Table entries give the minimum optical phonon frequency and density for 10 crystals that contain niobium. These values come from SevenNet-0+D3(BJ) calculations carried out in SevenNet 0.13.0.

| crystal | min. optical phonon at Γ (cm⁻¹) | density (g/cm³) |
|---|---|---|
| NbInO4 (P2/c) | 105 | 6.1 |
| NbInP2Br2 (Pm) | 25 | 5.0 |
| NbAlO4 (P-4m2) | −113 | 5.2 |
| LaNbGe2O6 (Amm2) | 41 | 4.6 |
| ScNbPb2O6 (P4/mmm) | −193 | 7.9 |
| LiNbS3 (R3c) | 66 | 3.5 |
| KNbO3 (cubic perovskite) | −186 | 4.5 |
| LuNbO4 (P-4m2) | −86 | 8.4 |
| LiNbSb2O6 (P4mm) | −148 | 5.0 |
| SrCa2Zr2Nb2O12 (R-3m) | −199 | 4.5 |

The minimum optical phonon frequency ranges from −199 cm⁻¹ for SrCa2Zr2Nb2O12 to 105 cm⁻¹ for NbInO4. No clear trend connects the minimum optical phonon frequency with the density here.

A negative value in this table denotes an imaginary phonon frequency. An imaginary frequency indicates that the structure is not stable in this form.